### Niobium-doped crystals, calculated density of states near the Fermi level, substitution energy, change in volume per atom and distance to the site's neighbours

We calculated density of states near the Fermi level, substitution energy, change in volume per atom and distance to the site's neighbours for 10 niobium-doped crystals with PBEsol, using the unnamed code. The table gives the results.

```
crystal	crystal structure	defect	DOS within 0.4 eV of the Fermi level (states/eV per atom)	substitution energy (eV)	change in volume (%)	mean distance to neighbours (Å)
W2Si3Ge	Cmmm	Nb-doped, cell of 24 atoms	0.2	-0.540	0.897	2.6295
AgMo	P2_1/m	Nb-doped, cell of 32 atoms	0.6	-0.402	0.317	2.8551
W3MoSi8	P2/m	Nb-doped, cell of 24 atoms	0.2	-0.341	0.912	2.6228
WMo2	C2/m	Nb-doped, cell of 36 atoms	0.6	-0.332	0.361	2.7341
W4Mo	R-3m	Nb-doped, cell of 35 atoms	0.5	-0.311	0.339	2.7440
TaMo	Cmmm	Nb-doped, cell of 32 atoms	0.7	0.028	-0.026	2.7658
VIr	P4/mmm	Nb-doped, cell of 32 atoms	1.0	0.045	1.077	2.7380
Ta2V3Mn	R-3m	Nb-doped, cell of 24 atoms	0.6	0.770	1.590	2.5315
Ti3In3Ir2	P-62m	Nb-doped, cell of 24 atoms	0.5	0.814	0.436	2.9026
WSi2	I4/mmm	Nb-doped, cell of 48 atoms	0.2	2.859	1.303	2.6730
```

In most cases, the change in volume per atom decreases as the distance to the site's neighbours increases. The trend does not hold for Nb-doped VIr and Nb-doped W2Si3Ge. With 2.7380 Å against 2.6295 Å, the distance to the site's neighbours of Nb-doped VIr is larger, while its change in volume per atom, 1.077 % against 0.897 %, is larger. With almost equal distance to the site's neighbours, 2.7440 Å for Nb-doped W4Mo and 2.7380 Å for Nb-doped VIr, the two differ clearly in change in volume per atom: 0.339 % against 1.077 %. The change in volume per atom ranges from -0.026 % for Nb-doped TaMo to 1.590 % for Nb-doped Ta2V3Mn. Separating the 5 crystals that contain molybdenum gives a mean change in volume per atom of 0.381 % for them and 1.061 % for the rest.

Energies are given for neutral defects, referenced to the pure elements as the source and sink of atoms.